### Calculated mean nearest-neighbour distance and surface energy of films with (001) faces that contain aluminium

Below are the mean nearest-neighbour distance and surface energy of 14 films with (001) faces that contain aluminium. The values come from PET-OMAD-S calculations done in UPET, not from measurement.

\begin{tabular}{lrrrr}
\hline
crystal & crystal structure & film & mean nearest-neighbour distance (Å) & surface energy (J/m²) \\
\hline
AlAu2(001) & I4/mmm & 8.8 Å & 2.7012 & 1.407 \\
TiAl4Mo(001) & C2/m & 12.1 Å & 2.6381 & 1.762 \\
Sc2AlN3(001) & I4/mmm & 19.5 Å & 2.0732 & 1.068 \\
Al12Mo(001) & Im-3 & 3.8 Å & 2.6652 & 1.361 \\
TiAl2(001) & I4\_1/amd & 12.2 Å & 2.7120 & 1.689 \\
AlSiP3(001) & Pnma & 12.1 Å & 2.2442 & 0.769 \\
Al2Cu(001) & C2/m & 18.0 Å & 2.5738 & 0.844 \\
AlW2(001) & Fmmm & 6.5 Å & 2.6811 & 3.947 \\
Al3Ag(001) & C2/m & 4.8 Å & 2.6216 & 0.852 \\
Al5Cd(001) & P2/m & 14.4 Å & 2.8593 & 0.930 \\
AlPt(001) & P2\_13 & 9.8 Å & 2.5348 & 1.565 \\
AlMoB(001) & Cmcm & 6.2 Å & 2.1245 & 2.825 \\
GaAlP2(001) & Pmmn & 21.6 Å & 2.4834 & 0.757 \\
Al(001) & fcc & 12.0 Å & 2.8381 & 1.073 \\
\hline
\end{tabular}

We see no clear connection between the surface energy and the mean nearest-neighbour distance among these crystals. Sc2AlN3(001) and Al(001) have nearly the same surface energy (1.068 J/m² and 1.073 J/m²), but clearly different mean nearest-neighbour distance: 2.0732 Å against 2.8381 Å. The largest mean nearest-neighbour distance belongs to Al5Cd(001), at 2.8593 Å. The smallest belongs to Sc2AlN3(001), at 2.0732 Å.